I calculated the defect formation energy, outward shift of the neighbours and maximum shift of a host atom of 14 point defects in crystals that contain indium with MACE-MPA-0+D3(BJ), using MACE, and collected the results in the following table.

| crystal | crystal structure | defect | defect formation energy (eV) | mean outward shift of neighbours (Å) | max. shift of a host atom (Å) |
|---|---|---|---|---|---|
| InS | P-6m2 | In vacancy (site 1 of 2), cell of 31 atoms | 2.66 | −0.4 | 1.51 |
| Zn2In2S5 | – | In vacancy (4-fold site), sheet, cell of 35 atoms | 1.54 | −0.3 | 0.49 |
| GaInAs2 | P-4m2 | In vacancy (site 2 of 2), cell of 23 atoms | 2.44 | −0.5 | 0.47 |
| In8Se5S3 | Pm | Se vacancy (site 1 of 5), cell of 31 atoms | 2.41 | −0.3 | 0.36 |
| GaInP2 | P3m1 | Ga vacancy (site 2 of 3), cell of 35 atoms | 3.20 | −0.1 | 0.27 |
| Sc3AlInN5 | Imm2 | Sc vacancy (site 3 of 3), cell of 29 atoms | 7.98 | 0.1 | 0.26 |
| AlInO3 | R32 | Al-on-In antisite, cell of 40 atoms | −3.33 | −0.2 | 0.25 |
| ZnAlInSe4 | I-4 | Al-on-In antisite, cell of 35 atoms | −0.77 | −0.2 | 0.19 |
| Ga2In3N5 | R3m | In vacancy (site 3 of 3), cell of 29 atoms | 5.57 | 0.0 | 0.18 |
| GaIn3N4 | P3m1 | N vacancy (site 2 of 4), cell of 31 atoms | 1.24 | −0.1 | 0.15 |
| AlGaIn2P4 | I-4 | In-on-Al antisite, cell of 32 atoms | 0.97 | 0.1 | 0.14 |
| In2Ge2O7 | Fd-3m | In vacancy, cell of 43 atoms | 7.32 | 0.1 | 0.13 |
| InAlN2 | P3m1 | In vacancy (site 1 of 3), cell of 35 atoms | 5.50 | −0.1 | 0.13 |
| MgIn2S4 | spinel | In-on-Mg antisite, cell of 28 atoms | 1.78 | 0.0 | 0.06 |

I found that a larger maximum shift of a host atom usually went together with a smaller outward shift of the neighbours. An exception to this was the Sc vacancy in Sc3AlInN5: its maximum shift of a host atom (0.26 Å) was larger than that of the In vacancy in InAlN2 (0.13 Å), but its outward shift of the neighbours (0.1 Å) was larger than that of the In vacancy in InAlN2 (−0.1 Å).

Averaged over the 4 crystals that contain sulfur, the maximum shift of a host atom was 0.60 Å. For the other crystals it was 0.22 Å. Of all the crystals in the table, the In vacancy in InS had the largest maximum shift of a host atom (1.51 Å), and the In-on-Mg antisite in MgIn2S4 had the smallest maximum shift of a host atom (0.06 Å). The defects were neutral, and their energies were taken for atoms exchanged with the pure elements.